## Exercise: band gaps of crystals that contain oxygen

The band gaps of 18 crystals that contain oxygen are given below. These values come from calculations with PBE in the unnamed plane-wave code. The crystal structures were relaxed beforehand with PBEsol. The mean atomic mass is not a calculated result. It follows directly from the chemical formula. Band gaps calculated with PBE are usually smaller than measured ones.

| crystal | structure | band gap (eV) | mean atomic mass (u) |
|---|---|---|---|
| HfO2 | rutile | 4.06 | 70.2 |
| YbHfWO6 | P4mm | 0.00 | 70.2 |
| La2O3 | P-3m1 | 3.86 | 65.2 |
| YbWSnO6 | P4mm | 0.00 | 63.5 |
| YbZrWO6 | P4mm | 0.00 | 60.5 |
| YbTiWO6 | P4mm | 0.00 | 55.6 |
| ZrHfO4 | I4_1/a | 4.30 | 55.6 |
| Ag2CO3 | C2/m | 0.34 | 46.0 |
| TaVO5 | Pm | 0.85 | 44.6 |
| HfTiNbVO8 | Pmmm | 0.00 | 41.5 |
| ZrO2 | I4/m | 3.96 | 41.1 |
| MgCdCu2O4 | Pm | 0.00 | 41.0 |
| Mg2CdFeO4 | P4/mmm | 0.00 | 35.1 |
| NbVO4 | Cmmm | 0.00 | 34.6 |
| TiO2 | I4_1/amd | 2.15 | 26.6 |
| TiO2 | I4/m | 1.64 | 26.6 |
| TiSi2O6 | C2 | 4.31 | 22.2 |
| Na2CO3 | C2/m | 4.10 | 17.7 |

Sorting by the band gap does not put the mean atomic mass in any clear order. The two quantities appear unrelated here. Split the table into two groups. The 4 crystals that contain ytterbium have a mean band gap of 0.00 eV. The others have a mean of 2.11 eV. The band gap hardly separates ZrHfO4 from TiSi2O6: 4.30 eV against 4.31 eV. The mean atomic mass separates them clearly: 55.6 u against 22.2 u.